Mean nearest-neighbour distance and surface energy of films with (10-10) faces

The mean nearest-neighbour distance and surface energy below are computed values. We got them with PET-OMat-S in UPET 0.3.1, for 10 films with (10-10) faces.

```
crystal,crystal structure,film,mean nearest-neighbour distance (Å),surface energy (J/m²)
GeSn2C(10-10),P6_3mc,16.9 Å,2.3396,0.34
NiSb(10-10),NiAs type,6.9 Å,2.5048,0.84
YAgPb(10-10),P-62m,13.1 Å,2.9998,0.98
FeGe(10-10),P6/mmm,5.7 Å,2.4177,1.48
HfN(10-10),NiAs type,8.2 Å,2.2169,1.53
CoPt(10-10),R-3m,6.2 Å,2.5083,1.98
Hf(10-10),hcp,13.7 Å,3.0972,1.98
Ir(10-10),hcp,11.8 Å,2.6869,2.21
Tc(10-10),hcp,14.1 Å,2.6707,2.55
Nb2C(10-10),CdI2 type,10.9 Å,2.1689,2.76
```

For the surface energy, the two ends are Nb2C(10-10) at 2.76 J/m² and GeSn2C(10-10) at 0.34 J/m². In this set of crystals, the mean nearest-neighbour distance and the surface energy don't show a clear connection.